The following table summarizes the distance to the site's neighbours and change in volume per atom of 9 point defects in crystals that contain selenium, as calculated with GPAW 26.7.0 at the LDA level.

```
crystal    crystal structure                      defect  mean distance to neighbours (Å)  change in volume (%)
TeSe5                     P1                      20% Sb                             2.80                 0.889
Mo4Se3S5                P3m1                      20% As                             2.58                −0.477
TlSe                  I4/mcm  As-doped, cell of 32 atoms                             2.66                −1.677
Mg3SeS2                P-3m1   P-doped, cell of 24 atoms                             2.62                −0.747
W2Te2SeS                P3m1                      25% Sb                             2.80                −0.682
NbWSe2S2                P3m1                      25% Bi                             3.05                 2.864
InSbTe2Se                R3m                      25% Bi                             2.94                 1.393
Ti2TeSe2S              P-3m1                       25% P                             2.37                −2.965
WMoTe2Se2              P-6m2                      25% Sb                             2.81                −1.015
```

Among the crystals considered, NbWSe2S2 with 25% Bi has the largest change in volume per atom, at 2.864 %, while the smallest change in volume per atom, −2.965 %, is obtained for Ti2TeSe2S with 25% P. A tendency for the distance to the site's neighbours to be larger in crystals whose change in volume per atom is larger can be seen in the table. An exception is found for Mo4Se3S5 with 20% As and WMoTe2Se2 with 25% Sb. The change in volume per atom of Mo4Se3S5 with 20% As is larger (−0.477 % against −1.015 %), yet its distance to the site's neighbours is smaller (2.58 Å against 2.81 Å).